A table of transverse speed of sound, elastic constant C33, density and formation energy for crystals of two elements

The table below lists the transverse speed of sound, elastic constant C33, density and formation energy of 9 crystals of two elements. All values were calculated with PET-OMat-S in UPET 0.3.1.

| crystal | transverse speed of sound (km/s) | C33 (GPa) | density (g/cm³) | formation energy (eV/atom) |
|---|---|---|---|---|
| WMo3 (P4/mmm) | 3.1 | 454.69 | 12.3 | -0.01 |
| CaMg2 (P6_3/mmc) | 2.8 | 49.91 | 1.7 | -0.11 |
| Ge7Sn3 (R3m) | 2.3 | 95.97 | 5.2 | 0.07 |
| Ir3Ru4 (R-3m) | 3.5 | 652.43 | 16.5 | 0.01 |
| Zr10Pb7 (P-31m) | 2.3 | 180.89 | 9.7 | -0.27 |
| CoSn (P6/mmm) | 2.7 | 242.91 | 8.6 | -0.09 |
| MnAl (P4/mmm) | 4.2 | 197.40 | 5.1 | -0.30 |
| MoPb2 (P6_222) | 1.6 | 178.35 | 12.5 | 0.74 |
| AgSn3 (I4/mmm) | 0.8 | 58.87 | 7.6 | 0.05 |

Of the crystals in the table, Ir3Ru4 has the highest elastic constant C33, 652.43 GPa, and CaMg2 has the lowest, 49.91 GPa. In most cases, a crystal whose density is higher also has an elastic constant C33 that is higher. The tendency does not hold for every pair. Compare MoPb2 and CoSn: MoPb2 has the higher density (12.5 g/cm³ against 8.6 g/cm³), while its elastic constant C33 is lower (178.35 GPa against 242.91 GPa).